A comparison of outward shift of the neighbours and maximum shift of a host atom among tin vacancies

The entries of the following table give the outward shift of the neighbours and maximum shift of a host atom of 10 tin vacancies, as computed with PBE in GPAW.

```
crystal     crystal structure                                                                 defect  mean outward shift of neighbours (Å)  max. shift of a host atom (Å)
AgSn2                fluorite                                           Sn vacancy, cell of 23 atoms                                 −0.01                            0.1
TiFe2Sn               Heusler                                           Sn vacancy, cell of 31 atoms                                 −0.12                            0.1
Si2SnC3                  P3m1                             Sn vacancy (site 2 of 2), cell of 35 atoms                                 −0.04                            0.2
Ge4SnC3                  P3m1                                           Sn vacancy, cell of 31 atoms                                  0.01                            0.4
Ge2SnTe2Se               P3m1                                           Sn vacancy, cell of 23 atoms                                  0.12                            0.4
Cu2HgSnS4               I-42m                                           Sn vacancy, cell of 31 atoms                                 −0.15                            0.4
Ge2Sn                    P3m1                             Sn vacancy (site 2 of 2), cell of 23 atoms                                 −0.31                            0.5
Si2GeSn                 P-4m2                                           Sn vacancy, cell of 31 atoms                                 −0.44                            0.6
Si7Sn5                   P3m1                             Sn vacancy (site 5 of 5), cell of 35 atoms                                 −0.48                            0.6
HfSnTe4                   I-4  Sn vacancy, −1.2% biaxial strain in the (001) plane, cell of 29 atoms                                 −0.84                            1.3
```

The outward shift of the neighbours ranges from −0.84 Å for the Sn vacancy in HfSnTe4 to 0.12 Å for the Sn vacancy in Ge2SnTe2Se. In these crystals, a larger maximum shift of a host atom generally goes along with a smaller outward shift of the neighbours. A counterexample is provided by the Sn vacancy in Ge2SnTe2Se, whose maximum shift of a host atom of 0.4 Å is larger than the 0.1 Å of the Sn vacancy in TiFe2Sn, while its outward shift of the neighbours of 0.12 Å is larger than that of the Sn vacancy in TiFe2Sn, which is −0.12 Å. Likewise, the Sn vacancy in Ge4SnC3 does not follow the tendency when set beside the Sn vacancy in Si2SnC3. Its maximum shift of a host atom of 0.4 Å is larger than the 0.2 Å of the Sn vacancy in Si2SnC3, while its outward shift of the neighbours, at 0.01 Å, is larger than the −0.04 Å of the Sn vacancy in Si2SnC3.